Below you'll find formation energies for 6 crystals of space group P-3m1 that contain tellurium. These are calculated values (PBE+D3(BJ), run in CP2K). Mean atomic mass is just worked out from the formula, so it isn't a computed result like the other columns.

```
crystal    formation energy (eV/atom)  mean atomic mass (u)
Mg2Sb2Te5                     −0.4331                   103
Cd3TeSe2                      −0.4147                   104
Ca2Sb2Te5                     −0.7827                   107
Zn2Sb2Te5                     −0.1531                   112
In4PbTe7                      −0.2578                   130
PbSb4Te7                      −0.1629                   132
```

Broadly, the crystals with a higher formation energy are the ones with a higher mean atomic mass, though there are exceptions. Mg2Sb2Te5 and Ca2Sb2Te5 go against it. The formation energy of Mg2Sb2Te5 is higher than that of Ca2Sb2Te5 (−0.4331 eV/atom and −0.7827 eV/atom), but the mean atomic mass of Mg2Sb2Te5 is lower: 103 u compared with 107 u.